## Data brief on crystals that contain carbon: formation energy, density, mean nearest-neighbour distance and density of states near the Fermi level

For 8 crystals that contain carbon, I give the formation energy, density, mean nearest-neighbour distance and density of states near the Fermi level below. These are calculated values, obtained with AM05 as implemented in VASP.

| crystal | formation energy (eV/atom) | density (g/cm³) | mean nearest-neighbour distance (Å) | DOS within 0.2 eV of the Fermi level (states/eV per atom) |
|---|---|---|---|---|
| GeSnPbC (Pmm2) | 0.8274 | 7.25 | 2.36 | 0.3 |
| TiNbPC (P4/mmm) | -0.5872 | 5.93 | 2.32 | 0.5 |
| WMoSiC (P3m1) | -0.1205 | 10.84 | 2.27 | 0.3 |
| Ge2SnC (R3m) | 0.4923 | 5.88 | 2.17 | 0.1 |
| TaC (P-62m) | -0.1149 | 13.52 | 2.16 | 0.6 |
| HfV2C3 (P-3m1) | -0.5837 | 8.90 | 2.12 | 0.4 |
| SiC (NiAs type) | 0.4130 | 4.01 | 2.03 | 0.1 |
| TaSiC2 (P6_3mc) | 0.1276 | 7.96 | 1.95 | 0.3 |

Crystals with a higher density of states near the Fermi level mostly have a lower formation energy, though not in every case. Compare GeSnPbC with SiC: GeSnPbC has the higher density of states near the Fermi level (0.3 states/eV per atom versus 0.1 states/eV per atom), but a formation energy (0.8274 eV/atom) that is higher than that of SiC (0.4130 eV/atom). GeSnPbC has the highest formation energy here (0.8274 eV/atom), while TiNbPC has the lowest (-0.5872 eV/atom).